We run PBE calculations in CP2K on 7 point defects in crystals that contain zinc and collect their change in volume per atom, distance to the site's neighbours and substitution energy in the table below.

| crystal | crystal structure | defect | change in volume (%) | mean distance to neighbours (Å) | substitution energy (eV) |
|---|---|---|---|---|---|
| ScZnInO4 | R3m | Al-doped, cell of 28 atoms | -3.12 | 2.04 | -2.421 |
| ZnHg2Te3 | C2 | In-doped, cell of 24 atoms | -1.52 | 2.94 | 0.143 |
| NbZn2BiN4 | Pm | Sn-doped, −0.75% biaxial strain in the (010) plane, cell of 32 atoms | -0.80 | 2.27 | -0.588 |
| CdZnS2 | P-4m2 | Ga-doped, cell of 32 atoms | -0.04 | 2.39 | 0.908 |
| CaZn2Sb2 | P-3m1 | Bi-doped, cell of 30 atoms | 0.91 | 3.23 | 2.987 |
| MgZnF4 | Cmmm | Al-doped, −2% biaxial strain in the (001) plane, cell of 24 atoms | 0.98 | 1.86 | -1.542 |
| MgZnO2 | P4/mmm | In-doped, +3% biaxial strain in the (001) plane, cell of 32 atoms | 2.38 | 2.24 | 1.489 |

The table shows a clear tendency. Crystals whose substitution energy is higher mostly have a distance to the site's neighbours that is larger too. In-doped MgZnO2 breaks this: its substitution energy is 1.489 eV against 0.143 eV for In-doped ZnHg2Te3, so it has the higher substitution energy, yet its distance to the site's neighbours of 2.24 Å is smaller than the 2.94 Å of In-doped ZnHg2Te3. Bi-doped CaZn2Sb2 has the highest substitution energy in the table, 2.987 eV, and Al-doped ScZnInO4 has the lowest, -2.421 eV. These are neutral defects, and the energies assume atoms are exchanged with the pure elements.